# Calculated change in volume per atom, distance to the site's neighbours and substitution energy of zinc-doped crystals

For 9 zinc-doped crystals, the change in volume per atom, distance to the site's neighbours and substitution energy have been calculated with PET-OMAD-S, using UPET 0.3.1. The results are collected in the table below.

\begin{tabular}{lrrrrr}
\hline
crystal & crystal structure & defect & change in volume (\%) & mean distance to neighbours (Å) & substitution energy (eV) \\
\hline
LiMgHgPd & F-43m & Zn-doped, cell of 32 atoms & -1.31 & 2.6719 & 0.07 \\
GaIn2SbAs2 & P3m1 & Zn-doped, cell of 24 atoms & -0.86 & 2.5154 & 0.29 \\
CaAl2Ge2 & P-3m1 & Zn-doped, cell of 30 atoms & -0.23 & 2.5668 & 0.26 \\
Si & Ia-3 & Zn-doped, cell of 64 atoms & -0.27 & 2.4324 & 0.73 \\
Li2AlGa2Ge & Cm & Zn-doped, cell of 24 atoms & -0.75 & 2.6156 & 0.27 \\
Al5Ag & C2/m & Zn-doped, cell of 36 atoms & -0.29 & 2.8291 & 0.16 \\
SrPd2As2 & P4/mmm & Zn-doped, cell of 30 atoms & 0.29 & 2.6029 & 0.47 \\
Ir & fcc & Zn-doped, cell of 27 atoms & -0.17 & 2.7057 & 0.17 \\
Al3Pd2 & P-3m1 & Zn-doped, cell of 30 atoms & -0.06 & 2.5794 & 0.65 \\
\hline
\end{tabular}

The substitution energy ranges from 0.07 eV for Zn-doped LiMgHgPd to 0.73 eV for Zn-doped Si. A higher substitution energy is, for the most part, accompanied by a smaller distance to the site's neighbours. This does not hold for Zn-doped SrPd2As2 and Zn-doped CaAl2Ge2. The substitution energy is 0.47 eV for Zn-doped SrPd2As2 and 0.26 eV for Zn-doped CaAl2Ge2, while the distance to the site's neighbours is 2.6029 Å and 2.5668 Å, so the distance to the site's neighbours of Zn-doped SrPd2As2 is larger. The defects treated here are neutral. The energies correspond to atoms exchanged with the pure elements.